Computed density of states near the Fermi level and density for crystals that contain thallium

Table 1 lists the density of states near the Fermi level and density of 13 crystals that contain thallium, calculated at the r2SCAN level with the unnamed plane-wave code.

```
crystal             DOS within 0.2 eV of the Fermi level (states/eV per atom)  density (g/cm³)
TlBiS2 (P-6m2)                                                           0.23              6.5
LiIn2TlC2 (P-6m2)                                                        0.25              7.0
Tl2OsBr6 (Fm-3m)                                                         0.54              6.5
KIn2TlC2 (P-6m2)                                                         0.19              6.3
Th2Tl (I4/mcm)                                                           1.00             11.8
Sc3Tl (Cu3Au type)                                                       1.96              6.1
VTl2CS (P-6m2)                                                           0.11              8.2
Nd3Tl (Cu3Au type)                                                       2.02              8.6
CeTl3F6 (Fm-3m)                                                          0.37              6.3
Ba4TlCdSn2 (R-3m)                                                        0.69              6.0
La3Tl (Cu3Au type)                                                       1.41              7.9
CaTl (CsCl type)                                                         0.45              7.1
TlPd5Se (P4/mmm)                                                         0.44             11.5
```

Of all entries, Th2Tl has the highest density (11.8 g/cm³) and Ba4TlCdSn2 the lowest (6.0 g/cm³). No clear relation between density of states near the Fermi level and density is apparent in this table.

Not all of these crystals are necessarily accessible, since calculations of this kind do not address whether they can be made, and some exist only on paper.